## Computed formation energy, mean nearest-neighbour distance and density for crystals that contain platinum

The data set covers 20 crystals that contain platinum. For each of them it gives the formation energy, mean nearest-neighbour distance and density, calculated with PBEsol using VASP 6.6.1.

| crystal | formation energy (eV/atom) | mean nearest-neighbour distance (Å) | density (g/cm³) |
|---|---|---|---|
| TaPt3 (Cu3Au type) | −0.554 | 2.79 | 20.6 |
| NiPtSi3 (P3m1) | −0.337 | 2.34 | 7.9 |
| AlCu2Pt (R3m) | −0.423 | 2.49 | 11.2 |
| SrPt2As2 (P4/nmm) | −0.776 | 2.67 | 10.6 |
| VPt3 (I4/mmm) | −0.475 | 2.71 | 18.3 |
| YbPt5 (P6/mmm) | −0.593 | 2.72 | 18.1 |
| Fe7CoNi5Pt (P4mm) | −0.031 | 2.48 | 9.9 |
| Fe9Ni2Pt (P4/mmm) | 0.023 | 2.44 | 9.8 |
| KPtS6I (P-31c) | 0.047 | 2.46 | 3.8 |
| Fe2CoNi2Pt3 (Cmmm) | −0.156 | 2.56 | 14.4 |
| Pt3SiGe (Cmcm) | −0.586 | 2.49 | 14.7 |
| Al4CdPt (R-3m) | −0.353 | 2.54 | 6.2 |
| NiCu9Pt2 (P4/mmm) | −0.078 | 2.53 | 11.8 |
| Co6PtRuC2 (P4/mmm) | 0.211 | 2.01 | 10.8 |
| HgPtSn (half-Heusler) | −0.265 | 2.78 | 13.0 |
| Al4Ni3Pt (Im-3m) | −0.731 | 2.53 | 8.0 |
| BaSrPt2AsP (P3m1) | −1.011 | 2.71 | 8.5 |
| Al2Cu2Pt (R3m) | −0.256 | 2.56 | 9.2 |
| Ag2PtH2 (Immm) | 0.084 | 1.78 | 12.1 |
| AlCuPt (half-Heusler) | −0.255 | 2.46 | 10.3 |

As a tendency, formation energy drops as mean nearest-neighbour distance grows. Entries with a larger mean nearest-neighbour distance generally show a lower formation energy. One exception is HgPtSn: its mean nearest-neighbour distance is larger than that of Al4Ni3Pt (2.78 Å against 2.53 Å), yet its formation energy is higher, at −0.265 eV/atom against −0.731 eV/atom. At the top end of the mean nearest-neighbour distance range stands TaPt3 with 2.79 Å. The bottom end is Ag2PtH2 with 1.78 Å.